# Crystals that contain oxygen: electronic permittivity and band gap

Listed below are the electronic permittivity and band gap of 6 crystals that contain oxygen. The numbers come from calculations with PBEsol as the method and Quantum ESPRESSO 7.5 as the code. Before these calculations, the crystal structures had been relaxed with PBE. The column of mean atomic mass comes from the formula, not from the calculations.

| crystal | electronic relative permittivity | band gap (eV) | mean atomic mass (u) |
|---|---|---|---|
| SiO2 (P3_121) | 2.446 | 5.60 | 20.0 |
| NaHO (Cmcm) | 2.385 | 2.76 | 13.3 |
| SiO2 (rutile) | 3.511 | 5.02 | 20.0 |
| PbTiO3 (Amm2) | 7.098 | 2.15 | 60.6 |
| ZrHfO4 (I-4m2) | 4.271 | 4.01 | 55.6 |
| BaTiO3 (Amm2) | 5.568 | 2.34 | 46.6 |

- No crystal here exceeds SiO2 (P3_121) in band gap, which reaches 5.60 eV, and none falls below PbTiO3, which comes to 2.15 eV.
- In most pairs of crystals, the one with the larger band gap has the lower electronic permittivity.
- SiO2 (rutile) and NaHO go against this tendency: SiO2 (rutile) has the larger band gap (5.02 eV against 2.76 eV), yet its electronic permittivity is higher, 3.511 against 2.385.